# Table: maximum atomic spin moments for crystals of two elements

The table below lists the maximum atomic spin moments of 8 crystals of two elements, which I calculated with PW91 in SIESTA 5.4.2. These values rest on structures that had already been relaxed, using LDA rather than the present method. The mean atomic mass is taken from the formula, so it is not a calculated result like the rest of the table.

```
crystal	structure	mean atomic mass (u)	max. spin moment of an atom (μB)
MnAu	CsCl type	125.95	3.73
MnPd	CsCl type	80.68	3.69
MnPt	CsCl type	125.01	3.58
MnZn	CsCl type	60.16	3.10
Fe2Co	Cmmm	56.87	2.67
Cr2S3	R-3	40.03	2.58
Fe2Ni	CdI2 type	56.79	2.37
Co7Ge4	P-6m2	63.91	1.00
```

The maximum atomic spin moment ranges from 1.00 μB for Co7Ge4 up to 3.73 μB for MnAu. If I compare two crystals from the table, the one with the higher mean atomic mass more often than not has the larger maximum atomic spin moment. Not every pair fits. For Co7Ge4 and Fe2Co the mean atomic mass is 63.91 u and 56.87 u, the maximum atomic spin moment 1.00 μB and 2.67 μB, so Co7Ge4 has the smaller maximum atomic spin moment in spite of its higher mean atomic mass.